**The minimum direct gap, mean nearest-neighbour distance and surface energy of films that contain magnesium**

The 11 films that contain magnesium in the following table are characterised by their minimum direct gap, mean nearest-neighbour distance and surface energy, each value being the result of a calculation with PBEsol in VASP.

```
crystal           crystal structure   film  minimum direct gap (eV)  mean nearest-neighbour distance (Å)  surface energy (J/m²)
Mg3TeSeS(11-20)                P3m1  4.2 Å                      3.1                                2.472                   0.37
MgCdSeS(11-20)                 P3m1  4.2 Å                      2.8                                2.431                   0.38
MgZnNF(11-20)                 P-6m2  3.5 Å                      2.5                                1.907                   0.48
MgZnCd2S4(010)                   Cm  8.0 Å                      2.3                                2.364                   0.42
Mg2SeS(110)                  P4/mmm  8.0 Å                      2.3                                2.594                   0.44
MgPbSe2(11-20)                 R-3m  8.1 Å                      1.7                                2.641                   0.46
Mg3ZnO4(010)                   C2/m  6.0 Å                      1.5                                1.994                   2.06
MgZnCdO3(11-20)                P3m1  6.6 Å                      1.4                                1.945                   0.95
Mg3Te2S(11-20)                P-3m1  8.0 Å                      1.2                                2.612                   0.52
MgZnCd2O4(11-20)               P3m1  5.1 Å                      1.2                                1.993                   0.91
MgGeN2(11-20)                   R3m  9.6 Å                      0.7                                1.855                   1.22
```

The surface energy broadly moves against the minimum direct gap, so that crystals whose minimum direct gap is larger tend to have a surface energy that is lower. A departure from this tendency is seen for Mg3ZnO4(010) and Mg3Te2S(11-20). Of the two, Mg3ZnO4(010) has the larger minimum direct gap, 1.5 eV compared with 1.2 eV, whereas its surface energy, 2.06 J/m², is higher than the 0.52 J/m² of Mg3Te2S(11-20). The surface energies range from 0.37 J/m² for Mg3TeSeS(11-20) up to 2.06 J/m² for Mg3ZnO4(010). The 3 crystals that contain oxygen have a mean surface energy of 1.31 J/m², whereas the others average 0.54 J/m².